Calculated effective electron masses of crystals of space group C2/m that contain nitrogen

The effective electron masses of 6 crystals of space group C2/m that contain nitrogen were calculated with LDA. The program was GPAW 26.7.0. The results are in the table. The mean atomic mass is not a calculated result. It follows from the formula. Whether all of these crystals can be made is not shown by calculations of this kind. Some exist only on paper.

```
crystal     electron mass (mₑ)  mean atomic mass (u)
Sc2AlIn3N6                0.57                  45.4
Sc3Al2InN6                0.44                  32.3
CaMg2C3N6                 0.85                  17.4
Lu3In2N5                  0.36                  82.5
Ca2MgC3N6                 0.62                  18.7
Sc3AlIn2N6                0.54                  39.6
```

CaMg2C3N6 has the largest effective electron mass in the table, 0.85 mₑ. The smallest effective electron mass belongs to Lu3In2N5, with 0.36 mₑ. The mean atomic mass and the effective electron mass mostly move in opposite ways. A crystal with a higher mean atomic mass usually has a smaller effective electron mass. The trend fails for Sc2AlIn3N6 and Sc3Al2InN6. Their mean atomic mass values are 45.4 u and 32.3 u. Their effective electron mass values are 0.57 mₑ and 0.44 mₑ. The effective electron mass of Sc2AlIn3N6 is larger, although its mean atomic mass is higher.